Using CP2K with PBE, the effective hole mass and band gap were calculated for 7 crystals of space group P3m1. The table shows the results. The crystal structures were relaxed beforehand with LDA, a different method from the one used for these values.

\begin{tabular}{lrr}
\hline
crystal & hole mass (mₑ) & band gap (eV) \\
\hline
LaScO3 & 1.98 & 3.6 \\
LaLuO3 & 1.14 & 4.2 \\
Al4GaInN6 & 0.78 & 1.6 \\
Si5SnC6 & 0.62 & 0.7 \\
YAlGaN3 & 0.57 & 1.0 \\
YGaBiN3 & 0.28 & 0.6 \\
AlGaIn4N6 & 0.18 & 0.4 \\
\hline
\end{tabular}

The band gap ranges from 0.4 eV for AlGaIn4N6 to 4.2 eV for LaLuO3. A larger band gap mostly goes with a larger effective hole mass in this table. LaLuO3 goes against this tendency. Its band gap is larger than that of LaScO3 (4.2 eV against 3.6 eV), yet its effective hole mass, 1.14 mₑ, is smaller than the 1.98 mₑ of LaScO3. For the 4 crystals that contain gallium, the band gap averages 0.9 eV. The other crystals average 2.8 eV.